This table covers 8 crystals that contain potassium. Its columns hold the elastic constant C11, transverse speed of sound and elastic constant C33, which we obtain from PBEsol calculations in the unnamed plane-wave code.

```
crystal      structure  C11 (GPa)  transverse speed of sound (km/s)  C33 (GPa)
KLaMoO4         P4/nmm     203.77                             2.813     148.81
KClO3              R3m      38.58                             2.020      13.66
KNa2AsO4         I-42m     100.43                             2.570      41.00
KSnSb           P6_3mc      45.09                             1.766      31.12
KNaAl2Te4         I422      33.41                             1.749      69.86
KInSe2            R-3m      71.58                             2.081      64.26
K2La2Si3O10     I4/mmm     255.23                             3.708     131.05
KBiO2             R-3m     145.47                             2.425     110.65
```

Crystals with a higher transverse speed of sound mostly have a higher elastic constant C11 as well. KClO3 and KSnSb break the tendency. The transverse speed of sound is higher for KClO3 (2.020 km/s, against 1.766 km/s), while the elastic constant C11 is lower for KClO3 (38.58 GPa, against 45.09 GPa). We find the highest transverse speed of sound for K2La2Si3O10, at 3.708 km/s, and the lowest transverse speed of sound for KNaAl2Te4, at 1.749 km/s. The 5 crystals that contain oxygen have a mean transverse speed of sound of 2.707 km/s, while the others average 1.865 km/s.